### Results for crystals that contain silicon: effective hole mass and minimum direct gap

For 7 crystals that contain silicon, the effective hole mass and minimum direct gap were calculated with PBE. The calculations were performed with GPAW 26.7.0 with local orbitals, and the results are collected in the table. The geometries were not relaxed in these calculations but had been optimized earlier with PBEsol.

<table>
<tr><th>crystal</th><th>structure</th><th>hole mass (mₑ)</th><th>minimum direct gap (eV)</th></tr>
<tr><td>ZrHfSiGeO8</td><td>I-4m2</td><td>2.5</td><td>4.91</td></tr>
<tr><td>Si3SnO8</td><td>C2</td><td>3.8</td><td>3.58</td></tr>
<tr><td>HfTiSiGeO8</td><td>I-4m2</td><td>2.6</td><td>2.68</td></tr>
<tr><td>SnSiO4</td><td>P2</td><td>3.0</td><td>2.36</td></tr>
<tr><td>SiSnC2</td><td>P3m1</td><td>0.5</td><td>2.12</td></tr>
<tr><td>SiSn3C4</td><td>P-43m</td><td>0.5</td><td>1.78</td></tr>
<tr><td>Si14GeSn</td><td>P-42m</td><td>0.2</td><td>0.38</td></tr>
</table>

Where the minimum direct gap is larger, the effective hole mass is mostly larger too. Counter to this tendency, the effective hole mass of ZrHfSiGeO8 (2.5 mₑ) is smaller than that of SnSiO4 (3.0 mₑ), even though the minimum direct gap of ZrHfSiGeO8 is larger (4.91 eV vs 2.36 eV). Of the crystals listed, Si3SnO8 has the largest effective hole mass (3.8 mₑ) and Si14GeSn the smallest effective hole mass (0.2 mₑ). Averaged over the 4 crystals that contain oxygen, the effective hole mass is 3.0 mₑ. For the other crystals, the average is 0.4 mₑ.